### Results for crystals of space group P3m1 that contain sulfur: lattice parameter a, formation energy and minimum direct gap

We calculated the lattice parameter a, formation energy and minimum direct gap of 12 crystals of space group P3m1 that contain sulfur with HSE06, using VASP 6.6.1. The values are collected below. Unlike the other columns, the mean atomic mass needs no calculation and follows from the formula.

```
crystal      a (Å)  mean atomic mass (u)  formation energy (eV/atom)  minimum direct gap (eV)
CdHgSeS     4.2717                106.01                      −0.486                     0.78
HgPbSeS     4.2283                129.71                      −0.287                     1.33
ZnS         3.8377                 48.72                      −0.943                     3.30
ZnHgSeS     4.1029                 94.25                      −0.554                     1.23
AlAgS2      3.5170                 49.74                      −0.813                     2.96
CdS         4.1654                 72.23                      −0.746                     2.13
Cd5HgSe2S4  4.2365                 87.40                      −0.656                     1.30
MgHgS2      4.1117                 72.25                      −0.873                     1.75
MgS         4.0030                 28.18                      −1.548                     4.54
Mg5HgSe2S4  4.1223                 50.69                      −1.285                     2.24
Zn5HgSe2S4  3.9519                 67.81                      −0.781                     1.85
MgZnS2      3.9245                 38.45                      −1.234                     3.64
```

Crystals with a larger lattice parameter a mostly have a higher mean atomic mass as well. An exception appears with CdS, whose lattice parameter a of 4.1654 Å exceeds that of ZnHgSeS (4.1029 Å). Its mean atomic mass, 72.23 u, is nevertheless lower than that of ZnHgSeS, 94.25 u.

A calculated structure is not proof that a crystal can be made. Several of the crystals here are known only from calculations.